# Minimum direct gap, ionisation energy and electron affinity of films with (010) faces

8 films with (010) faces listed. Their minimum direct gap, ionisation energy and electron affinity were calculated with PBE+D3, run in CP2K 2026.2. Relaxation was done separately, with PBEsol.

| crystal | crystal structure | film | minimum direct gap (eV) | ionisation energy (eV) | electron affinity (eV) |
|---|---|---|---|---|---|
| BiF3(010) | Pnma | 3.6 Å | 4.24 | 8.494 | 4.3 |
| GaAlN2(010) | Cm | 6.3 Å | 2.38 | 5.883 | 3.5 |
| MgZnO2(010) | Cm | 6.5 Å | 2.10 | 5.771 | 3.7 |
| MgZn3O4(010) | Cm | 4.9 Å | 1.92 | 5.788 | 3.9 |
| SrCa3O4(010) | C2/m | 5.2 Å | 1.37 | 3.109 | 1.7 |
| Si6Sb2N4O3(010) | – | 8 Å, Sb at the surface | 1.36 | 4.032 | 2.7 |
| CdAs(010) | Pbca | 3.9 Å | 1.08 | 4.473 | 3.6 |
| Cd2SnO4(010) | Pbam | 5.0 Å | 0.93 | 5.667 | 4.7 |

The minimum direct gap of BiF3(010) is the largest here, 4.24 eV. That of Cd2SnO4(010) is the smallest, 0.93 eV. Trend: larger minimum direct gap, higher ionisation energy. It holds for most rows, not all. One case that does not fit: SrCa3O4(010) against Cd2SnO4(010). The minimum direct gap of SrCa3O4(010) is larger (1.37 eV against 0.93 eV). Its ionisation energy is lower (3.109 eV against 5.667 eV). Mean minimum direct gap for the 5 crystals that contain oxygen: 1.54 eV. For the rest: 2.57 eV.